## Transverse speed of sound, Young's modulus, density and longitudinal speed of sound for a set of crystals that contain germanium

The table below lists the transverse speed of sound, Young's modulus, density and longitudinal speed of sound of 9 crystals that contain germanium, as calculated with PBEsol in Quantum ESPRESSO 7.5.

<table>
<tr><th>crystal</th><th>structure</th><th>transverse speed of sound (km/s)</th><th>Young's modulus (GPa)</th><th>density (g/cm³)</th><th>longitudinal speed of sound (km/s)</th></tr>
<tr><td>Mg2SiGeO6</td><td>R3</td><td>5.0</td><td>275.60</td><td>4.37</td><td>8.7</td></tr>
<tr><td>Ge3PbO8</td><td>Immm</td><td>3.4</td><td>215.32</td><td>7.24</td><td>6.5</td></tr>
<tr><td>HfSi2GeO8</td><td>C222</td><td>3.5</td><td>187.84</td><td>5.78</td><td>7.2</td></tr>
<tr><td>TiPtGe</td><td>half-Heusler</td><td>2.5</td><td>171.90</td><td>10.11</td><td>5.0</td></tr>
<tr><td>Si3Ge</td><td>P-4m2</td><td>4.3</td><td>145.77</td><td>3.16</td><td>7.3</td></tr>
<tr><td>Ca3GeN</td><td>Pm-3m</td><td>3.6</td><td>99.94</td><td>3.20</td><td>6.0</td></tr>
<tr><td>GeSnSe2</td><td>P4/mmm</td><td>2.5</td><td>95.30</td><td>6.04</td><td>4.3</td></tr>
<tr><td>CaGe2</td><td>P6_3mc</td><td>2.8</td><td>86.73</td><td>4.47</td><td>4.8</td></tr>
<tr><td>In2Ge</td><td>antifluorite</td><td>0.8</td><td>12.06</td><td>6.53</td><td>2.9</td></tr>
</table>

The density is highest for TiPtGe, which reaches 10.11 g/cm³, and lowest for Si3Ge, which has 3.16 g/cm³. The density and the transverse speed of sound tend to move in opposite directions: where the density is higher, the transverse speed of sound is mostly lower. One exception is Ge3PbO8. Its density of 7.24 g/cm³ exceeds the 6.04 g/cm³ of GeSnSe2, while its transverse speed of sound, at 3.4 km/s, is higher than that of GeSnSe2, at 2.5 km/s.